This page collects 6 crystals of three elements together with their volume per atom and minimum direct gap, which we calculated with revPBE using VASP 6.6.1. The mean atomic mass in the table was not calculated but simply worked out from each formula.

```
crystal         volume per atom (Å³)  mean atomic mass (u)  minimum direct gap (eV)
Zn5CdS6 (P3m1)                21.715                    53                    1.571
MgZn5S6 (P3m1)                21.215                    45                    2.126
YScN2 (C2/m)                  13.393                    40                    0.749
ScInN2 (C2/m)                 12.519                    47                    1.401
ScGaN2 (C2/m)                 10.931                    36                    1.437
ScAlN2 (C2/m)                 10.257                    25                    1.718
```

The volume per atom ranges from 10.257 Å³ for ScAlN2 up to 21.715 Å³ for Zn5CdS6. On the whole, the volume per atom follows the mean atomic mass: where the mean atomic mass is higher, the volume per atom tends to be larger too. ScInN2 and MgZn5S6 break the pattern: ScInN2 has the higher mean atomic mass of the two (47 u versus 45 u), and still its volume per atom (12.519 Å³) is smaller than that of MgZn5S6 (21.215 Å³). A clean trend appears in the series ScAlN2 10.257 Å³, ScGaN2 10.931 Å³, ScInN2 12.519 Å³: as one element is exchanged for the next one down its group, the volume per atom goes up at each step.